Calculated density and lattice parameter a of crystals of the Cu3Au type

This page collects calculated density and lattice parameter a for 14 crystals of the Cu3Au type. The calculations used LDA as implemented in VASP. Mean atomic masses come directly from the formulas, not from the calculations.

| crystal | density (g/cm³) | a (Å) | mean atomic mass (u) |
|---|---|---|---|
| RhIr3 | 20.49 | 3.8045 | 169.9 |
| Pt3Tc | 19.55 | 3.8702 | 170.6 |
| AlPt3 | 17.77 | 3.8533 | 153.1 |
| ScPt3 | 17.26 | 3.9283 | 157.5 |
| PdTc3 | 11.96 | 3.8062 | 99.4 |
| CdPd3 | 11.92 | 3.9175 | 107.9 |
| In3As | 7.55 | 4.5175 | 104.8 |
| Zr3Cu | 7.51 | 4.2100 | 84.3 |
| La3In | 7.49 | 4.9031 | 132.9 |
| La3Zn | 7.32 | 4.7825 | 120.5 |
| In3Se | 7.15 | 4.6164 | 105.9 |
| Ti3Cd | 6.42 | 4.0457 | 64.0 |
| K3Na | 1.04 | 6.0791 | 35.1 |
| Li3Mg | 1.00 | 4.2215 | 11.3 |

Sorting by density roughly reverses the order by lattice parameter a: a higher density mostly goes with a smaller lattice parameter a. An exception appears with La3In, whose density of 7.49 g/cm³ exceeds that of Li3Mg (1.00 g/cm³). Its lattice parameter a, 4.9031 Å, is nevertheless larger than that of Li3Mg, 4.2215 Å. Likewise, In3As has a higher density than Ti3Cd (7.55 g/cm³ against 6.42 g/cm³) but a lattice parameter a that is larger (4.5175 Å against 4.0457 Å). Among the 3 crystals that contain platinum, the lattice parameter a averages 3.8839 Å. The other crystals average 4.4458 Å.